Each row of the table is one of 6 elemental crystals. The columns give the elastic constant C44, mean nearest-neighbour distance and shear modulus. All entries were obtained with vdW-DF-C09 in SIESTA 5.4.2.

| crystal | structure | C44 (GPa) | mean nearest-neighbour distance (Å) | shear modulus (GPa) |
|---|---|---|---|---|
| Rh | fcc | 207.9 | 2.679 | 169 |
| Mo | bcc | 111.7 | 2.718 | 131 |
| Co | fcc | 175.7 | 2.453 | 117 |
| Pd | fcc | 81.3 | 2.739 | 53 |
| Al | fcc | 37.7 | 2.864 | 33 |
| Ag | fcc | 58.0 | 2.875 | 33 |

Where the elastic constant C44 is higher, the mean nearest-neighbour distance is mostly smaller. An exception appears with Rh and Co. With 207.9 GPa, Rh has the higher elastic constant C44, while Co has 175.7 GPa. The mean nearest-neighbour distance of Rh, 2.679 Å, is larger than the 2.453 Å of Co. The mean nearest-neighbour distance ranges from 2.453 Å for Co to 2.875 Å for Ag.